Listed below are 16 crystals of three elements with their band gap and effective hole mass, as computed with r2SCAN in VASP. The structures used here had been relaxed previously with a separate method, PBE. The mean atomic mass given in the table derives from the formula alone.

| crystal | structure | band gap (eV) | mean atomic mass (u) | hole mass (mₑ) |
|---|---|---|---|---|
| InAlN2 | P-4m2 | 1.435 | 42.5 | 0.387 |
| Sc4InN5 | C2/m | 1.125 | 36.5 | 0.530 |
| NaCrS2 | C2/m | 1.576 | 34.8 | 0.733 |
| Mg4ZnS5 | C2/m | 2.421 | 32.3 | 0.652 |
| Li8S3O | Pm-3m | 3.576 | 14.0 | 0.828 |
| GaInO3 | R-3c | 1.821 | 46.5 | 1.401 |
| SnPb4Se5 | I4/mmm | 0.355 | 134.2 | 0.143 |
| Zn4PbS5 | I-4m2 | 1.510 | 62.9 | 0.451 |
| Pb6S5O | C2/m | 0.608 | 118.3 | 0.174 |
| Zr3Hf2O10 | R-3m | 3.877 | 52.7 | 0.728 |
| LaNbO4 | Pmc2_1 | 3.103 | 49.3 | 1.337 |
| LaH3O3 | P6_3/m | 4.168 | 27.1 | 1.106 |
| YTaO4 | I4_1md | 3.762 | 55.6 | 2.136 |
| TiSiO4 | Pnc2 | 2.625 | 23.3 | 1.488 |
| Ti2Si3C5 | R3m | 0.977 | 24.0 | 0.600 |
| ScAlO3 | R3m | 4.544 | 24.0 | 0.899 |

The table shows a tendency for the band gap to rise with the effective hole mass. GaInO3 and Zr3Hf2O10 are one exception. GaInO3 has the larger effective hole mass of the two, 1.401 mₑ compared with 0.728 mₑ, while its band gap, 1.821 eV, is smaller than that of Zr3Hf2O10, 3.877 eV.